**Band gap, density and volume per atom of crystals that contain calcium**

This table covers 8 crystals that contain calcium. Its columns give the band gap, density and volume per atom, computed with MS1 using VASP 6.6.1.

| crystal | band gap (eV) | density (g/cm³) | volume per atom (Å³) |
|---|---|---|---|
| Ca3SnO (Pm-3m) | 0.18 | 3.685 | 22.977 |
| Ca6SiSnO2 (Fm-3m) | 0.30 | 3.143 | 22.153 |
| Ca3GeO (Pm-3m) | 0.33 | 3.218 | 21.558 |
| Ca6SiGeO2 (P4/mmm) | 0.36 | 2.893 | 21.417 |
| Ca3SiO (Imma) | 0.60 | 2.556 | 21.349 |
| Ca3SiO (Pm-3m) | 0.42 | 2.558 | 21.336 |
| CaTiN2 (I-42d) | 3.04 | 3.294 | 14.615 |
| Ca2ZrO4 (I4/mmm) | 3.56 | 3.824 | 14.603 |

The volume per atom and the band gap tend to go opposite ways. A larger volume per atom usually comes with a smaller band gap. There can be exceptions. Ca3SiO (Imma) and Ca3SiO (Pm-3m) break the pattern. The volume per atom of Ca3SiO (Imma) is larger: 21.349 Å³ against 21.336 Å³. But its band gap is larger: 0.60 eV against 0.42 eV.

Ca2ZrO4 has the largest band gap here, 3.56 eV. Ca3SnO has the smallest, 0.18 eV. Take this series: Ca3SiO (Pm-3m) 0.42 eV, Ca3GeO 0.33 eV, Ca3SnO 0.18 eV. One element steps down its group. With each step the band gap decreases. Look at the 4 crystals that contain silicon. On average their band gap is 0.42 eV. For the rest it is 1.78 eV.